Calculated values of the volume per atom, density and maximum atomic spin moment are reported for 7 crystals that contain barium. SIESTA 5.4.2 was used throughout, with optB88-vdW as the method.

| crystal | volume per atom (Å³) | density (g/cm³) | max. spin moment of an atom (μB) |
|---|---|---|---|
| BaCaRu2O6 (I-42m) | 12.53 | 6.3 | 1.20 |
| Ba2TaRuO6 (P4/mmm) | 13.66 | 7.9 | 0.55 |
| Ba3VRhO7 (I4mm) | 14.45 | 6.5 | 0.00 |
| BaSrLaRuO6 (R3) | 15.51 | 6.0 | 1.88 |
| Ba2LaRuO6 (R-3) | 15.96 | 6.4 | 1.88 |
| BaFe2As2 (I4/mmm) | 20.42 | 6.5 | 1.92 |
| BaCr2As2 (I4/mmm) | 21.79 | 6.0 | 2.58 |

A tendency for the maximum atomic spin moment to be larger in crystals whose volume per atom is larger can be seen in the table. Contrary to this tendency, Ba3VRhO7 has a larger volume per atom than BaCaRu2O6 (14.45 Å³ against 12.53 Å³), while its maximum atomic spin moment is smaller (0.00 μB against 1.20 μB). The maximum atomic spin moment ranges from 0.00 μB for Ba3VRhO7 to 2.58 μB for BaCr2As2.